**Table of elastic constant C12 and shear modulus for crystals of space group I-4m2**

11 crystals of space group I-4m2. Columns: elastic constant C12 and shear modulus. Values calculated with r2SCAN, run in VASP.

| crystal | C12 (GPa) | shear modulus (GPa) |
|---|---|---|
| GaIn2Bi2P | 21.07 | 23.3 |
| Al2GaSb3 | 21.72 | 33.2 |
| In3SbAs2 | 24.24 | 25.4 |
| Si2Ge | 25.47 | 66.5 |
| SiGe | 25.85 | 62.8 |
| Al2GaAs3 | 26.77 | 46.2 |
| GaIn2AsP2 | 27.78 | 37.3 |
| Al2GaP3 | 32.71 | 52.0 |
| Ga2BAsP2 | 34.14 | 67.4 |
| LaNbSi2O8 | 51.25 | 69.5 |
| LaNbSiGeO8 | 56.69 | 52.2 |

Crystals with a higher elastic constant C12 mostly have a higher shear modulus as well. GaIn2AsP2 vs Si2Ge: the elastic constant C12 of GaIn2AsP2 is higher (27.78 GPa vs 25.47 GPa), its shear modulus lower (37.3 GPa vs 66.5 GPa). Contrary to the trend.

Another exception: the elastic constant C12 of Al2GaP3 is higher than that of SiGe (32.71 GPa vs. 25.85 GPa), yet the shear modulus of Al2GaP3 is lower (52.0 GPa vs. 62.8 GPa). LaNbSi2O8 has the highest shear modulus in the table, 69.5 GPa. GaIn2Bi2P has the lowest, 23.3 GPa.